Formation energy, elastic constant C44 and Poisson's ratio in a set of crystals of space group P4mm

For 11 crystals of space group P4mm, the formation energy, elastic constant C44 and Poisson's ratio were calculated with PET-OMat-S, using UPET, and are listed in the table.

```
crystal      formation energy (eV/atom)  C44 (GPa)  Poisson's ratio
NbWSi3Ge                        -0.3116        149            0.209
MnFe3Ni2Pd2                     -0.0434         99            0.232
MnFe2Ni8Pd                      -0.0887        127            0.242
NbCr2WN2                        -0.4319        105            0.304
MnCrInCu                         0.3068         68            0.321
AlCuIrRu                        -0.1871        153            0.323
HfAlCu2                         -0.2040         72            0.334
TaAlRhRu                        -0.6711         90            0.347
Pd3PtSi4                        -0.5130         66            0.357
TaNbW2                          -0.0490         65            0.360
NbRu2Mo                          0.0549         65            0.382
```

In most cases, a crystal whose Poisson's ratio is higher has a lower elastic constant C44. Compare AlCuIrRu with MnFe3Ni2Pd2: the Poisson's ratio is 0.323 for AlCuIrRu and 0.232 for MnFe3Ni2Pd2, so AlCuIrRu has the higher Poisson's ratio. Its elastic constant C44, however, is higher, 153 GPa against 99 GPa. For MnCrInCu and AlCuIrRu, the Poisson's ratio is almost the same (0.321 against 0.323), whereas the elastic constant C44 differs clearly (68 GPa against 153 GPa).